# Comparing minimum optical phonon frequency, volume per atom and maximum zone-centre phonon frequency without LO shift across crystals of space group I-42d

For 7 crystals of space group I-42d, the minimum optical phonon frequency, volume per atom and maximum zone-centre phonon frequency without LO shift were calculated with PBEsol. The calculations were done in CP2K. The table shows the results. Unlike the other values, the mean atomic mass is not a result of the calculations. It is taken from the formula.

```json
[
  {"crystal": "SiO2", "mean atomic mass (u)": 20.03, "min. optical phonon at Γ (cm⁻¹)": 142, "volume per atom (Å³)": 14.944, "max. phonon at Γ, no LO shift (cm⁻¹)": 1067.27},
  {"crystal": "InAgS2", "mean atomic mass (u)": 71.70, "min. optical phonon at Γ (cm⁻¹)": 33, "volume per atom (Å³)": 24.156, "max. phonon at Γ, no LO shift (cm⁻¹)": 310.93},
  {"crystal": "In2SnTe", "mean atomic mass (u)": 118.99, "min. optical phonon at Γ (cm⁻¹)": 30, "volume per atom (Å³)": 36.936, "max. phonon at Γ, no LO shift (cm⁻¹)": 188.18},
  {"crystal": "AlAgSe2", "mean atomic mass (u)": 73.20, "min. optical phonon at Γ (cm⁻¹)": 24, "volume per atom (Å³)": 24.649, "max. phonon at Γ, no LO shift (cm⁻¹)": 350.64},
  {"crystal": "AlAuTe2", "mean atomic mass (u)": 119.79, "min. optical phonon at Γ (cm⁻¹)": 23, "volume per atom (Å³)": 30.075, "max. phonon at Γ, no LO shift (cm⁻¹)": 301.77},
  {"crystal": "Lu2SnTe", "mean atomic mass (u)": 149.06, "min. optical phonon at Γ (cm⁻¹)": 18, "volume per atom (Å³)": 39.065, "max. phonon at Γ, no LO shift (cm⁻¹)": 162.99},
  {"crystal": "Sc2SnTe", "mean atomic mass (u)": 84.06, "min. optical phonon at Γ (cm⁻¹)": -26, "volume per atom (Å³)": 35.254, "max. phonon at Γ, no LO shift (cm⁻¹)": 228.99}
]
```

The columns for maximum zone-centre phonon frequency without LO shift and volume per atom show a trend. The volume per atom mostly decreases as the maximum zone-centre phonon frequency without LO shift increases. The trend does not hold for AlAgSe2 and InAgS2. AlAgSe2 has a maximum zone-centre phonon frequency without LO shift of 350.64 cm⁻¹, while InAgS2 has 310.93 cm⁻¹. However, AlAgSe2 has a volume per atom of 24.649 Å³, which is larger than the 24.156 Å³ of InAgS2. Of all crystals in the table, Lu2SnTe has the largest volume per atom, at 39.065 Å³. SiO2 has the smallest volume per atom, at 14.944 Å³. The phonon frequencies are collected in the table. A frequency below zero in the table is really an imaginary frequency. It tells us that this form of the structure is not stable.